Crystals with the antifluorite structure: band gaps

The table below gives the band gaps of 6 crystals with the antifluorite structure, calculated with G0W0@LDA in ABINIT. Structural relaxation was done beforehand, with r2SCAN. The column for mean atomic mass needs no calculation, since the formula determines it.

```
crystal  band gap (eV)  mean atomic mass (u)
Li2O              7.80                  10.0
K2S               4.10                  36.8
K2Se              3.57                  52.4
Rb2S              3.54                  67.7
K2Te              3.56                  68.6
Rb2Te             3.21                  99.5
```

Crystals with a larger band gap tend to have a lower mean atomic mass. For K2Te and Rb2S, the relation is reversed. The band gap of K2Te is larger (3.56 eV against 3.54 eV), but its mean atomic mass is higher (68.6 u against 67.7 u).

The band gap drops steadily as one element is replaced by the next heavier member of its group (K2S 4.10 eV, K2Se 3.57 eV, K2Te 3.56 eV). Of all entries, Rb2Te shows the smallest band gap, 3.21 eV, while Li2O shows the largest, 7.80 eV.